**Debye temperature, Poisson's ratio and minimum optical phonon frequency of crystals that contain oxygen: calculated values**

The table lists the Debye temperature, Poisson's ratio and minimum optical phonon frequency of 8 crystals that contain oxygen. I calculated all values with SevenNet-0 in SevenNet.

\begin{tabular}{lrrrr}
\hline
crystal & structure & elastic Debye temperature (K) & Poisson's ratio & min. optical phonon at Γ (cm⁻¹) \\
\hline
LaYAl2O6 & P4/mmm & 645 & 0.265 & -86 \\
HfGe2SnO8 & Cmmm & 570 & 0.277 & 98 \\
Ba2CaHf3O9 & P-3m1 & 466 & 0.271 & -130 \\
LiTa2AgO6 & Cmmm & 464 & 0.276 & -224 \\
La2ScFeO6 & P-6m2 & 394 & 0.355 & 65 \\
InFeO3 & cubic perovskite & 365 & 0.360 & -214 \\
Hf2CO & P-3m1 & 336 & 0.331 & 107 \\
TaCrO4 & Cmcm & 333 & 0.327 & 89 \\
\hline
\end{tabular}

Knowing the minimum optical phonon frequency of a crystal in this set says little about its Debye temperature. At the top of the minimum optical phonon frequency range is Hf2CO with 107 cm⁻¹, and at the bottom is LiTa2AgO6 with -224 cm⁻¹. Where the table shows a negative frequency, I read it as an imaginary one. It tells me that the structure, as built, is not stable.